# Elastic constant C12, Poisson's ratio and formation energy for a set of crystals that contain mercury

We calculated the elastic constant C12, Poisson's ratio and formation energy of 6 crystals that contain mercury. The method was PET-MAD-S 1.6, and the program was UPET.

| crystal | structure | C12 (GPa) | Poisson's ratio | formation energy (eV/atom) |
|---|---|---|---|---|
| MgHgTeSe | P3m1 | 34 | 0.368 | -0.6966 |
| HgSnN2 | R3m | 76 | 0.366 | 0.6481 |
| Zn2Cd2HgS5 | R3m | 50 | 0.357 | -0.7528 |
| Mg5HgTe3S3 | P3m1 | 33 | 0.335 | -1.0851 |
| HgPbS2 | P4/mmm | 53 | 0.324 | -0.3616 |
| LuCuHgAs2 | P3m1 | 42 | 0.311 | -0.5477 |

Of all crystals here, HgSnN2 has the highest elastic constant C12. Its value is 76 GPa. The lowest elastic constant C12 belongs to Mg5HgTe3S3, with 33 GPa. The table shows a trend. When the elastic constant C12 is higher, the formation energy is mostly higher too. Compare Zn2Cd2HgS5 and MgHgTeSe: elastic constant C12 50 GPa and 34 GPa, formation energy -0.7528 eV/atom and -0.6966 eV/atom. Here the crystal with the higher elastic constant C12 has the lower formation energy, against the trend.